### Calculated mean nearest-neighbour distance, density and minimum direct gap of crystals of space group C222

The following table summarises the mean nearest-neighbour distance, density and minimum direct gap of 15 crystals of space group C222, each calculated with PBEsol as implemented in VASP 6.6.1.

```
crystal       mean nearest-neighbour distance (Å)  density (g/cm³)  minimum direct gap (eV)
Al5InSb6                                   2.6821            4.502                     1.10
Sc2GeSnSb2S8                               2.5859            4.198                     0.23
Cr2MoSi6                                   2.4632            5.569                     0.43
Al2GaP3                                    2.3632            2.946                     1.49
HfSn3O8                                    2.0545            6.631                     2.48
ZrHf3O8                                    2.0498            7.527                     4.26
MgZn5O6                                    1.9712            5.225                     1.01
ZrHf2SiO8                                  1.9125            6.703                     3.97
ZrGe3O8                                    1.9105            5.281                     2.59
Zr2TiO6                                    1.8733            2.594                     4.25
Hf2TiO6                                    1.8640            4.074                     4.41
ZrSi3O8                                    1.8064            4.206                     4.62
Ti2SiO6                                    1.7075            2.293                     3.63
MgBe2H6                                    1.4645            0.935                     5.24
TiC2O6                                     1.4209            2.725                     2.87
```

Looking down the table, one sees that the minimum direct gap mostly runs opposite to the mean nearest-neighbour distance: crystals with a larger mean nearest-neighbour distance usually have a smaller minimum direct gap. The trend does not hold for ZrHf3O8 and TiC2O6. Although ZrHf3O8 has the larger mean nearest-neighbour distance of the two (2.0498 Å against 1.4209 Å), its minimum direct gap is larger than that of TiC2O6 (4.26 eV against 2.87 eV). The comparison of Al5InSb6 with Cr2MoSi6 gives a further counterexample. The mean nearest-neighbour distance is larger for Al5InSb6 (2.6821 Å) than for Cr2MoSi6 (2.4632 Å), while the minimum direct gap is larger for Al5InSb6 (1.10 eV) than for Cr2MoSi6 (0.43 eV). The largest mean nearest-neighbour distance in the table belongs to Al5InSb6, with 2.6821 Å, and the smallest mean nearest-neighbour distance to TiC2O6, with 1.4209 Å.